The following table reports the maximum atomic spin moment and gap between filled and empty levels of 9 point defects in crystals that contain niobium. All values were computed at the HSE06@PBE level with GPAW. The structures entering these calculations had been optimized with PBE.

```
crystal    crystal structure                                             defect  max. spin moment of an atom (μB)  gap between filled and empty levels (eV)
TaNbB2O8               I-4m2                          W-doped, cell of 48 atoms                             0.604                                     1.839
NbAlO4                  C2/m                          N-doped, cell of 48 atoms                             0.254                                     2.354
LaYNb2O8                  C2  La-on-Nb antisite (site 2 of 2), cell of 24 atoms                             0.292                                     1.849
Y2TaNbO8                  C2                                            12.5% N                             0.246                                     1.682
Mg4NbAlO8                I-4                       Mg vacancy, cell of 27 atoms                             0.424                                     2.117
Ta3NbO10                  Cm                                               5% N                             0.246                                     2.175
Li2NbBiO6                 R3                  Bi interstitial, cell of 41 atoms                             0.120                                     0.656
NbBiO4                  P2/c                         Mo-doped, cell of 24 atoms                             0.730                                     1.243
YNbO4                   P2/c                          H-doped, cell of 24 atoms                             0.419                                     1.046
```

Among the crystals considered, Mo-doped NbBiO4 has the largest maximum atomic spin moment (0.730 μB) and the Bi interstitial in Li2NbBiO6 the smallest (0.120 μB). The maximum atomic spin moment and the gap between filled and empty levels appear to be unrelated in this table. A similar maximum atomic spin moment does not imply a similar gap between filled and empty levels, as the Mg vacancy in Mg4NbAlO8 (0.424 μB, 2.117 eV) and H-doped YNbO4 (0.419 μB, 1.046 eV) show.